The table lists the density and mean nearest-neighbour distance of 14 crystals that contain oxygen, as calculated at the AM05 level with SIESTA 5.4.2. The mean atomic mass was determined from the formula of each crystal, not from the calculations.

| crystal | structure | mean atomic mass (u) | density (g/cm³) | mean nearest-neighbour distance (Å) |
|---|---|---|---|---|
| ScGaO3 | R3c | 33 | 5.0 | 1.971 |
| Au2O3 | Fdd2 | 88 | 11.2 | 1.999 |
| Zr3HfO8 | P-4m2 | 48 | 7.2 | 2.072 |
| MgZn3O4 | I-42m | 36 | 4.9 | 1.979 |
| ZrHf2TiO8 | Amm2 | 52 | 8.0 | 2.001 |
| Zn2SeO | P-4m2 | 56 | 5.7 | 2.128 |
| MgCdO2 | P4/mmm | 42 | 6.0 | 2.270 |
| V2O5 | P-1 | 26 | 3.2 | 1.671 |
| ZnSnO3 | I4/mcm | 46 | 6.5 | 2.076 |
| MgHfO3 | cubic perovskite | 50 | 6.3 | 2.192 |
| Li2TiMoO6 | R3 | 25 | 4.0 | 1.884 |
| ZrHf3O8 | Amm2 | 63 | 9.5 | 2.061 |
| Ca2TiSnO6 | Fm-3m | 34 | 4.6 | 2.109 |
| FeRuBi2O6 | C2/m | 67 | 9.2 | 2.030 |

The density and the mean atomic mass are found to rise together in most cases. A departure from this tendency is seen for Zr3HfO8 and Zn2SeO. Although the density of Zr3HfO8 (7.2 g/cm³) is higher than that of Zn2SeO (5.7 g/cm³), its mean atomic mass is lower, at 48 u against 56 u. Although heavier atoms are found in Zn2SeO than in Zr3HfO8, Zn2SeO is the less dense of the two. This is explained by the space the atoms occupy: the volume per atom is 16.382 Å³ for Zn2SeO against 11.088 Å³ for Zr3HfO8. As density is the mean atomic mass divided by the volume per atom, the larger volume outweighs the heavier atoms. When the crystals are divided according to whether they contain zirconium, mean densities of 8.2 g/cm³ (for the 3 that do) and 6.1 g/cm³ (for the others) are found.